### Calculated values: formation energy, mean nearest-neighbour distance and net spin moment per atom of crystals that contain barium

The following 13 crystals that contain barium are shown with formation energy, mean nearest-neighbour distance and net spin moment per atom. The calculations used PBEsol and were run in VASP 6.6.1. The mean atomic mass comes from the chemical formula, not from the calculations.

```
crystal        structure  formation energy (eV/atom)  mean nearest-neighbour distance (Å)  mean atomic mass (u)  net moment per atom (μB)
BaMnPb2           I4/mmm                       -0.03                                3.058                 151.7                      0.00
Ba4NbRuPb2O12     I4/mmm                       -2.13                                2.202                  67.5                      0.10
Ba4TaNbRu2O12     I4/mmm                       -2.56                                2.146                  60.9                      0.10
BaTiCuH6           F-43m                       -0.04                                1.940                  28.3                      0.11
Ba3Ta2NiO9         P-3m1                       -2.84                                2.153                  65.1                      0.13
BaHfTi2O6            R32                       -3.00                                2.023                  50.8                      0.14
Ba3Ta2CoO9         P-3m1                       -2.84                                2.156                  65.1                      0.20
BaSrRu2O6          Fm-3m                       -1.88                                2.136                  52.3                      0.30
Ba3Mn2Se8           R-3m                       -1.03                                2.448                  88.7                      0.31
Ba2La2MnO6        I4/mmm                       -2.71                                2.262                  63.9                      0.36
BaSrMnWO6           R-3m                       -2.52                                2.126                  56.0                      0.44
BaSrCrO3            Imm2                       -2.32                                2.173                  54.2                      0.49
Ba2FeTe3             P-6                       -0.64                                2.815                 118.9                      0.68
```

At 3.058 Å, the mean nearest-neighbour distance of BaMnPb2 is the largest here. The mean nearest-neighbour distance of BaTiCuH6, 1.940 Å, is the smallest. Crystals with a higher mean atomic mass mostly have a larger mean nearest-neighbour distance too. This does not hold for Ba4TaNbRu2O12 and BaSrCrO3. Ba4TaNbRu2O12 has the higher mean atomic mass of the two, 60.9 u against 54.2 u. Its mean nearest-neighbour distance of 2.146 Å is smaller than the 2.173 Å of BaSrCrO3. Calculations of this kind do not show whether all of these crystals can be made. Some exist only on paper.